**Table of formation energy, mean nearest-neighbour distance and density for crystals of space group Cmcm**

Each row is one of 8 crystals of space group Cmcm. The columns give the formation energy, mean nearest-neighbour distance and density. These were calculated in GPAW with LDA.

```
crystal  formation energy (eV/atom)  mean nearest-neighbour distance (Å)  density (g/cm³)
Re3B                        -0.2234                                 2.20           19.756
GaRe3                        0.0826                                 2.60           18.104
HfTa2C3                     -0.8157                                 2.21           14.386
BaPd                        -0.4969                                 2.99            7.205
SrPd                        -0.5685                                 2.90            6.426
LiTaO3                      -2.8156                                 1.88            5.809
CaSn                        -0.7442                                 3.02            4.686
VMnO4                       -2.2686                                 1.73            4.506
```

The density and the formation energy tend to rise together. A higher density mostly goes with a higher formation energy. One exception is HfTa2C3. It has a higher density than SrPd (14.386 g/cm³ against 6.426 g/cm³), but a lower formation energy (-0.8157 eV/atom against -0.5685 eV/atom). The formation energy is highest for GaRe3 (0.0826 eV/atom) and lowest for LiTaO3 (-2.8156 eV/atom).